The values of minimum direct gaps shown here for 11 crystals that contain selenium were obtained from calculations with optB88-vdW, run in CP2K. Structural relaxation was carried out in advance with r2SCAN, and the values were calculated for those structures. The mean atomic mass is not a result of the calculations, but follows directly from the chemical formula.

```
crystal     structure  minimum direct gap (eV)  mean atomic mass (u)
Zn4CdTe4Se        R3m                      0.3                  96.3
ZnHgSeS          P3m1                      0.2                  94.3
Ag3AsSe3          R3c                      1.2                  90.8
ZnCdSe2          P3m1                      0.6                  83.9
ZnCdSe2        Pmn2_1                      0.7                  83.9
Cu3AsSe3          R3c                      0.7                  71.8
Na3Y3Se5S          Cm                      2.4                  63.6
Zn3SeS2          Imm2                      1.7                  56.5
Na3AsSe3          R3c                      1.9                  54.4
NaLiSe2      P6_3/mmc                      0.6                  47.0
SrSe2C2N2        C2/c                      3.4                  42.5
```

On the whole, minimum direct gap and mean atomic mass move in opposite directions here: where the minimum direct gap is larger, the mean atomic mass is mostly lower. The tendency does not hold for Ag3AsSe3 and NaLiSe2. Although the minimum direct gap of Ag3AsSe3 is larger (1.2 eV compared with 0.6 eV), its mean atomic mass of 90.8 u is higher than the 47.0 u of NaLiSe2. Separating the table into crystals that contain zinc and those that do not gives mean minimum direct gaps of 0.7 eV for the 5 in the first group and 1.7 eV for the rest.